For 9 crystals of space group C2 that contain tin, the table gives the Poisson's ratio, band gap and bulk modulus as calculated in the unnamed plane-wave code at the PBEsol level.

```
crystal     Poisson's ratio  band gap (eV)  bulk modulus (GPa)
Ag5Sn                  0.38            0.0              107.92
Cd2Sn2AsP3             0.30            0.2               62.10
GeSn3Se8               0.26            1.1               13.89
Ge3SnSe8               0.25            1.3               16.61
Si5Sn7                 0.25            0.1               56.93
Si5Ge6Sn               0.22            0.4               75.25
Ti2SnO6                0.03            3.7                6.31
Zr2SnO6               −0.08            3.8                3.93
Hf2SnO6               −0.10            3.6                3.98
```

Compared pair by pair, the crystal whose band gap is larger usually has the lower bulk modulus. Si5Ge6Sn and Si5Sn7 go against this tendency. Si5Ge6Sn has the larger band gap (0.4 eV against 0.1 eV), yet its bulk modulus is higher: 75.25 GPa against 56.93 GPa. In the series Ti2SnO6 3.7 eV, Zr2SnO6 3.8 eV, Hf2SnO6 3.6 eV, one element moves down its group, but the band gap does not change in one direction throughout.